### Calculated density of states near the Fermi level, density, mean nearest-neighbour distance and formation energy of crystals that contain tantalum

Here are the calculated density of states near the Fermi level, density, mean nearest-neighbour distance and formation energy of 7 crystals that contain tantalum. Method: optB88-vdW, run in SIESTA.

```
crystal,structure,DOS within 0.2 eV of the Fermi level (states/eV per atom),density (g/cm³),mean nearest-neighbour distance (Å),formation energy (eV/atom)
KLaTa2O6,Fm-3m,0.30,8.02,2.186,-3.2440
TaNbMoP3,Amm2,0.35,8.15,2.522,-0.8384
TaNb4P5,C2/m,0.68,7.07,2.495,-0.6177
TaNb4As5,C2/m,0.64,8.20,2.638,-0.2520
TaAl,P4/mmm,0.38,10.20,2.834,-0.2279
TiTaMo2,P2/m,1.17,10.61,2.721,-0.0959
TaWSi2Ge2,P4/mmm,0.27,10.23,2.687,-0.0638
```

In most cases, the crystal with the higher formation energy also has the higher density. TaNb4P5 and KLaTa2O6 break the trend. With −0.6177 eV/atom, the formation energy of TaNb4P5 is higher than the −3.2440 eV/atom of KLaTa2O6. The density of TaNb4P5 is lower, though: 7.07 g/cm³ against 8.02 g/cm³. Crystals that contain niobium (3 of them) average 7.81 g/cm³ in density, the rest 9.77 g/cm³. The highest density is found for TiTaMo2 (10.61 g/cm³), the lowest density for TaNb4P5 (7.07 g/cm³).